Calculated volume per atom and longitudinal speed of sound of crystals of space group P3m1

What follows is a table of 10 crystals of space group P3m1. The volume per atom and longitudinal speed of sound given for each were calculated in MACE with MACE-MPA-0. It should be kept in mind that such calculations say nothing about whether each of these crystals can actually be made. Some of them exist only on paper.

```
crystal,volume per atom (Å³),longitudinal speed of sound (km/s)
In2BP3,21.61,4.76
Co10NiCu,10.97,5.88
GaBPN,12.17,6.54
MgZn7S8,20.62,5.32
TaCoNi3Ge,12.39,5.21
GaInN2,13.83,5.59
InBPN,14.21,5.06
AlBPN,11.74,8.75
CoNiRu2,12.63,6.12
Zn2BeHgS4,20.22,4.70
```

- On the whole, the longitudinal speed of sound is lower where the volume per atom is larger. This is a tendency, not a strict law.
- One departure from the rule is found in GaBPN, whose volume per atom of 12.17 Å³ is larger than the 10.97 Å³ of Co10NiCu, while its longitudinal speed of sound of 6.54 km/s is higher than the 5.88 km/s of Co10NiCu.
- Along the series AlBPN 8.75 km/s, GaBPN 6.54 km/s, InBPN 5.06 km/s, in which a single element moves down its group, the longitudinal speed of sound goes down with every step.